Computed effective electron mass and band gap for crystals that contain nitrogen

For 12 crystals that contain nitrogen, the effective electron mass and band gap given here were obtained from LDA calculations carried out with GPAW 26.7.0. Each structure entered these calculations after a prior relaxation with rev-vdW-DF2. The mean atomic mass needs no calculation of the crystal and is obtained from the formula alone.

```
crystal        structure  electron mass (mₑ)  mean atomic mass (u)  band gap (eV)
Ge2IN             Pmn2_1               0.325                    72            0.7
Ga2InN3         P6_3/mcm               0.145                    49            0.7
Ga3In2BN6            P-6               0.233                    44            0.9
Al2B2AsN3           Pmm2               0.317                    24            1.0
B2PN                Pmm2               0.654                    17            1.2
GaIn2B3N6            P-6               0.702                    35            1.8
AlB4N5                Cm               0.862                    14            1.8
InB2N3          P6_3/mcm               0.334                    30            2.2
PbCSNCl           P2_1/m               0.882                    60            2.6
BaPbC2S2N2Cl2         Pm               0.805                    53            2.7
BN                  Fmm2               0.469                    12            3.2
BN                 P-6m2               0.812                    12            4.2
```

In general, a larger band gap goes along with a larger effective electron mass in this set. This is not without exceptions. BN (Fmm2), whose band gap of 3.2 eV is larger than that of AlB4N5 (1.8 eV), has an effective electron mass of 0.469 mₑ, which is smaller than the 0.862 mₑ of AlB4N5.

For the 4 crystals that contain indium, the mean effective electron mass comes to 0.353 mₑ, and for the others to 0.641 mₑ. The effective electron mass is largest for PbCSNCl, at 0.882 mₑ, and smallest for Ga2InN3, at 0.145 mₑ.